**Crystals of space group P2/m, calculated formation energy and Poisson's ratio**

The following table contains calculated values of the formation energy and Poisson's ratio for 8 crystals of space group P2/m. The calculations were carried out in VASP 6.6.1 with PBEsol.

```
crystal    formation energy (eV/atom)  Poisson's ratio
GaAlSb2                        0.0026            0.276
Al5Co                         -0.1346            0.271
ScAg2BiS4                     -0.7141            0.388
MgAlSe2I                      -0.7403            0.283
Sc2AlInN4                     -1.2538            0.246
GaInCu2O4                     -1.2686            0.356
AlGaCu2O4                     -1.7739            0.321
Hf2SiGeO8                     -2.8512            0.280
```

Within this table, the Poisson's ratio gives no clear indication of the formation energy.